**Calculated band gaps of crystals of space group P-31m**

This section collects band gaps for 6 crystals of space group P-31m. The values are results of MS2 calculations carried out with GPAW 26.7.0. The crystal structures used here had been relaxed beforehand with PBEsol. The mean atomic mass listed in the table is not a calculated result. It follows directly from the chemical formula.

| crystal | band gap (eV) | mean atomic mass (u) |
|---|---|---|
| CaAs2O6 | 4.017 | 31.77 |
| SrAs2O6 | 3.970 | 37.05 |
| CdAs2O6 | 2.479 | 39.81 |
| SrSb2O6 | 3.433 | 47.46 |
| PbAs2O6 | 2.369 | 50.34 |
| SrBi2O6 | 1.687 | 66.84 |

Of all entries, SrBi2O6 shows the smallest band gap, 1.687 eV, and CaAs2O6 the largest, 4.017 eV. When the crystals are compared pairwise, the one with the higher mean atomic mass mostly has the smaller band gap. An exception is found in SrSb2O6 and CdAs2O6. The mean atomic mass is 47.46 u for SrSb2O6 and 39.81 u for CdAs2O6, so SrSb2O6 has the higher mean atomic mass, while its band gap, 3.433 eV, is larger than that of CdAs2O6, 2.479 eV. Each step down the group in the series SrAs2O6 3.970 eV, SrSb2O6 3.433 eV, SrBi2O6 1.687 eV brings a lower value of the band gap.